The values below are calculated, not measured. They give the electron affinity, minimum direct gap and ionisation energy of 9 films with (11-20) faces, from PBE runs in VASP. We did not relax the structures again. They had been relaxed with PBEsol before.

| crystal | crystal structure | film | electron affinity (eV) | minimum direct gap (eV) | ionisation energy (eV) |
|---|---|---|---|---|---|
| MgO2(11-20) | R-3m | 4.8 Å | 2.2 | 2.06 | 4.202 |
| SiGe(11-20) | P3m1 | 5.9 Å, H-capped | 3.2 | 1.50 | 4.708 |
| Mg2Zn2CdS5(11-20) | R3m | 5.9 Å | 3.4 | 2.63 | 6.020 |
| ZnTe(11-20) | wurtzite | 6.4 Å | 3.5 | 2.29 | 5.423 |
| SiGeSn2(11-20) | R3m | 6.4 Å, H-capped | 3.5 | 1.41 | 4.644 |
| GeSn2C(11-20) | R3m | 5.8 Å | 4.1 | 0.41 | 4.314 |
| Al2BAs3(11-20) | P3m1 | 7.6 Å | 4.4 | 0.88 | 5.168 |
| GaAlAs2(11-20) | R3m | 10.0 Å | 4.4 | 1.11 | 5.119 |
| AlBP2(11-20) | P3m1 | 3.5 Å | 4.4 | 1.26 | 5.555 |

In most cases, a crystal with a larger electron affinity has a smaller minimum direct gap. This is a tendency, not a law. Compare Mg2Zn2CdS5(11-20) and MgO2(11-20): electron affinity 3.4 eV and 2.2 eV, minimum direct gap 2.63 eV and 2.06 eV. Here the crystal with the larger electron affinity has the larger minimum direct gap, against the trend. The electron affinity averages 4.4 eV over the 3 crystals that contain aluminium. Over the other crystals it averages 3.3 eV.